# The volume per atom, longitudinal speed of sound and elastic constant C13 of crystals that contain oxygen

The table below lists the volume per atom, longitudinal speed of sound and elastic constant C13 of 14 crystals that contain oxygen, which I calculated with PET-OMat-S in UPET.

| crystal | structure | volume per atom (Å³) | longitudinal speed of sound (km/s) | C13 (GPa) |
|---|---|---|---|---|
| Al2MoO6 | P-31m | 9.55 | 9.613 | 139.85 |
| Mg2TiGeO6 | R3 | 10.33 | 7.971 | 85.97 |
| ZrHf2V2O10 | R3m | 10.32 | 7.273 | 198.88 |
| TaNbO4 | I4_1md | 12.19 | 6.992 | 159.55 |
| Hf2VO6 | P-3m1 | 10.37 | 6.664 | 198.02 |
| Sc2AlBiO6 | R3 | 12.22 | 6.564 | 105.71 |
| CaFe2PbO6 | P4/mmm | 11.69 | 6.018 | 87.40 |
| HfNiO3 | R-3 | 11.50 | 5.653 | 93.15 |
| MnZnSn2O6 | R3 | 12.27 | 5.611 | 81.89 |
| Li3Fe3PtO8 | R-3m | 10.33 | 5.466 | 41.22 |
| Zn2CdCuO4 | P3m1 | 13.29 | 5.113 | 91.75 |
| AlCd2AgO4 | I-42m | 14.94 | 4.704 | 88.88 |
| ScRuBi2O6 | R3 | 13.42 | 4.601 | 80.69 |
| GeO2 | P3_121 | 14.39 | 4.295 | 23.63 |

At one end of the range in elastic constant C13 stands ZrHf2V2O10 with 198.88 GPa, at the other GeO2 with 23.63 GPa. If I compare two crystals from the table, the one with the higher elastic constant C13 more often than not has the higher longitudinal speed of sound. I would point to Sc2AlBiO6 and Mg2TiGeO6 as a case that goes against this. Although Sc2AlBiO6 has the higher elastic constant C13 (105.71 GPa, compared with 85.97 GPa), its longitudinal speed of sound (6.564 km/s) is lower than that of Mg2TiGeO6 (7.971 km/s). Splitting the table into the 3 crystals that contain hafnium and the rest, I find mean values of elastic constant C13 of 163.35 GPa and 89.69 GPa.